# Calculated band gaps of crystals of two elements

For 9 crystals of two elements, the band gaps were calculated with HSE03, using the unnamed plane-wave code. The table collects the results. The structures used here come from an earlier relaxation with PBEsol. The column of mean atomic masses is derived from the formulas rather than computed.

```
crystal             band gap (eV)  mean atomic mass (u)
Ge7Sn (P3m1)                0.000                  78.4
HgS (rock salt)             0.000                 116.3
GaAs (zinc blende)          1.235                  72.3
HfS2 (Pca2_1)               1.724                  80.9
TiO2 (I4/m)                 2.786                  26.6
Ta2O5 (Cmmm)                3.395                  63.1
TiO2 (P3_221)               4.831                  26.6
GeO2 (P6_222)               4.894                  34.9
HfO2 (I4/m)                 5.324                  70.2
```

A mean band gap of 4.246 eV holds for the 5 crystals that contain oxygen, against 0.740 eV for the rest. There is a tendency for the band gap to be smaller in crystals whose mean atomic mass is higher. The tendency does not hold for HfO2 and TiO2 (I4/m). The mean atomic mass of HfO2 is higher (70.2 u against 26.6 u), but its band gap is larger (5.324 eV against 2.786 eV).